## Electron affinity, ionisation energy, minimum direct gap and surface energy relative to the bulk and H2 for a set of films with (110) faces

The electron affinity, ionisation energy, minimum direct gap and surface energy relative to the bulk and H2 of 8 films with (110) faces are listed below. They were computed with GPAW, using PBE.

```
crystal,crystal structure,film,electron affinity (eV),ionisation energy (eV),minimum direct gap (eV),surface energy against bulk and H2 (J/m²)
C(110),diamond,"12.6 Å, H-capped",1.0,3.03,2.1,-0.81
SnC(110),zinc blende,"7.2 Å, H-capped",2.6,4.61,2.0,-0.24
Si2Sn(110),Imma,"7.7 Å, H-capped",3.4,4.94,1.9,0.15
SiGe(110),zinc blende,"9.9 Å, H-capped",3.4,4.55,1.1,0.24
SiSn(110),zinc blende,"8.6 Å, H-capped",3.5,4.62,1.3,0.28
SiGe2Sn(110),I-42d,"8.4 Å, H-capped",3.6,4.59,1.2,0.34
Sn(110),diamond,"4.7 Å, H-capped",3.7,4.95,1.4,0.44
Ge(110),Ia-3,"7.5 Å, H-capped",4.0,4.52,0.5,0.40
```

The minimum direct gap ranges from 0.5 eV for Ge(110) to 2.1 eV for C(110). In most cases, a larger electron affinity goes with a smaller minimum direct gap.

Compare Sn(110) with SiGe(110). The electron affinity is larger for Sn(110) (3.7 eV) than for SiGe(110) (3.4 eV). Still, the minimum direct gap of Sn(110) is larger, at 1.4 eV against 1.1 eV. The 3 crystals that contain germanium have a mean minimum direct gap of 0.9 eV. For the others, the mean is 1.7 eV.